Below are the distance to the site's neighbours and change in volume per atom of 6 lead-doped crystals. All values were calculated with PET-OMat-S+D3(BJ) using UPET 0.3.1.

| crystal | crystal structure | defect | mean distance to neighbours (Å) | change in volume (%) |
|---|---|---|---|---|
| LaAuO2 | P6_3/mmc | Pb-doped, cell of 32 atoms | 2.5312 | 0.648 |
| Rb2SnBr6 | Fm-3m | Pb-doped, cell of 36 atoms | 2.7306 | 0.671 |
| SbAs3Te6 | P2_1/m | Pb-doped, cell of 40 atoms | 3.1155 | 0.467 |
| Sr2GeS4 | P2_1/m | Pb-doped, cell of 28 atoms | 3.0069 | 0.008 |
| CuHClF | R3m | Pb-doped, −1% biaxial strain in the (0001) plane, cell of 32 atoms | 2.6476 | 2.901 |
| Al2Ga2GeO8 | C2/m | Pb-doped, cell of 26 atoms | 2.2774 | 6.730 |

- The table shows a tendency for a larger distance to the site's neighbours to go along with a smaller change in volume per atom.
- Compared with Pb-doped LaAuO2, Pb-doped Rb2SnBr6 has the larger distance to the site's neighbours (2.7306 Å against 2.5312 Å), yet its change in volume per atom, at 0.671 % against 0.648 %, is larger.
- With 6.730 %, Pb-doped Al2Ga2GeO8 has the largest change in volume per atom listed, while Pb-doped Sr2GeS4 has the smallest at 0.008 %.